## Band gap, effective electron mass and effective hole mass for a set of single layers

The following table gives calculated values for 11 single layers: the band gap, effective electron mass and effective hole mass, obtained with GLLB-SC in GPAW. Before these calculations, the structures had been relaxed with PBEsol.

| crystal | band gap (eV) | electron mass (mₑ) | hole mass (mₑ) |
|---|---|---|---|
| MoS3 | 0.8 | 1.018 | 1.36 |
| ScBCO | 1.7 | 0.684 | 0.50 |
| Pb3SO6 | 4.7 | 0.598 | 1.39 |
| In2Sb2Te2SeS3 | 1.8 | 0.559 | 0.57 |
| Sn3SO6 | 3.8 | 0.534 | 1.17 |
| GaSbSe2S | 1.2 | 0.371 | 0.46 |
| Ga3Sb3TeSe6S2 | 0.8 | 0.353 | 0.40 |
| Ga3Sb3Te2Se6S | 0.5 | 0.315 | 0.39 |
| GaIn2Sb3Te9 | 0.3 | 0.254 | 0.29 |
| Hg2Sb2Se5S | 1.5 | 0.218 | 0.32 |
| HgSbSe3 | 1.3 | 0.184 | 0.41 |

There is a general trend in the table. When the band gap is larger, the effective hole mass is in most cases larger as well. An exception can be seen in Hg2Sb2Se5S and MoS3. With a band gap of 1.5 eV against 0.8 eV, Hg2Sb2Se5S has the larger band gap, and still its effective hole mass is smaller: 0.32 mₑ against 1.36 mₑ for MoS3. A mean band gap of 3.4 eV is found for the 3 crystals that contain oxygen, against 1.0 eV for the remaining ones.